For 14 sheets that contain chromium I calculated the maximum atomic spin moment and ionisation energy with rev-vdW-DF2, using VASP 6.6.1, and collected the results in the table below.

```
crystal             form  max. spin moment of an atom (μB)  ionisation energy (eV)
TiCrCl6         2 layers                               3.0                    5.42
CrClO           2 layers                               2.8                    5.80
CrGeTe3         2 layers                               3.0                    5.13
CrSBr       single layer                               2.9                    5.97
CrGaS2Br2   single layer                               2.8                    6.05
CrBr3           3 layers                               2.9                    6.32
Cr3AlCl4O4  single layer                               2.8                    5.84
CrPSe4      single layer                               2.8                    5.38
CrSiTe3     single layer                               3.0                    5.13
CrPS4       single layer                               2.8                    5.86
CrBrO       single layer                               2.8                    5.41
CrFeBr6         2 layers                               3.7                    6.50
CrCl3           2 layers                               2.8                    6.73
CrAgP2Se6       2 layers                               2.9                    5.43
```

Sorting by ionisation energy doesn't put the maximum atomic spin moment values in any recognisable order for this table.